# Calculated values: band gap and mean nearest-neighbour distance of films that contain iodine

Listed here are the band gap and mean nearest-neighbour distance of 10 films that contain iodine. Each value was computed with r2SCAN in GPAW.

```
crystal       crystal structure                     film  band gap (eV)  mean nearest-neighbour distance (Å)
Cu2HgI4(101)              I-42m                   10.8 Å            1.3                                 2.59
LiI(110)              rock salt                   10.6 Å            4.2                                 2.88
CsI3(001)                  Pnma                   15.1 Å            2.1                                 3.16
NaI(110)              rock salt                    6.8 Å            3.7                                 3.17
InI(010)                   Cmcm                    6.2 Å            2.5                                 3.19
CsAg2I3(001)                  –  12 Å, Ag at the surface            1.3                                 3.21
CsK2I3(001)                   –   12 Å, K at the surface            4.2                                 3.67
CsRb2I3(001)                  –  12 Å, Rb at the surface            4.3                                 3.76
Cs2IBr(110)              P4/mmm                    9.3 Å            4.3                                 3.77
CsI(001)              rock salt                   15.6 Å            4.5                                 3.86
```

The mean nearest-neighbour distance is largest for CsI(001) (3.86 Å) and smallest for Cu2HgI4(101) (2.59 Å). A larger mean nearest-neighbour distance goes with a larger band gap in most cases here. Compare CsAg2I3(001) and LiI(110). The mean nearest-neighbour distance is larger for CsAg2I3(001) (3.21 Å) than for LiI(110) (2.88 Å). The band gap is smaller for CsAg2I3(001) (1.3 eV) than for LiI(110) (4.2 eV). Compare CsI3(001) and NaI(110). Their mean nearest-neighbour distance is almost equal (3.16 Å and 3.17 Å), but their band gap is not (2.1 eV and 3.7 eV).